# Crystals that contain tin: maximum zone-centre phonon frequency without LO shift, density and effective electron mass

Using rVV10 as implemented in the unnamed plane-wave code, the maximum zone-centre phonon frequency without LO shift, density and effective electron mass of 11 crystals that contain tin were calculated. The results are shown below.

```
crystal,structure,"max. phonon at Γ, no LO shift (cm⁻¹)",density (g/cm³),electron mass (mₑ)
Sn4Te2SeS,Pm,238.9,5.6,0.202
SnS,Pnma,267.5,4.8,0.217
GeSnS2,P4mm,200.3,4.3,0.277
Ge3Sn5O8,P4mm,505.1,5.6,0.304
SnPbBr4,P4/nmm,158.3,5.7,0.315
SnBr2F2,Cmmm,397.4,3.7,0.327
CdSnO2,P4mm,457.2,6.1,0.405
SrSnBr4,P4/nmm,176.3,4.6,0.520
Hf3SnS8,P-3m1,340.9,5.5,0.575
NbSn2BiO6,Pmm2,820.0,6.2,0.604
BeSnS2,P-6m2,623.4,3.2,0.980
```

For the crystals listed, the maximum zone-centre phonon frequency without LO shift and the density appear to be unrelated in any clear way. Of all entries, BeSnS2 has the lowest density at 3.2 g/cm³, and NbSn2BiO6 the highest at 6.2 g/cm³. Among the 3 crystals that contain oxygen, the density averages 6.0 g/cm³, while the others average 4.7 g/cm³.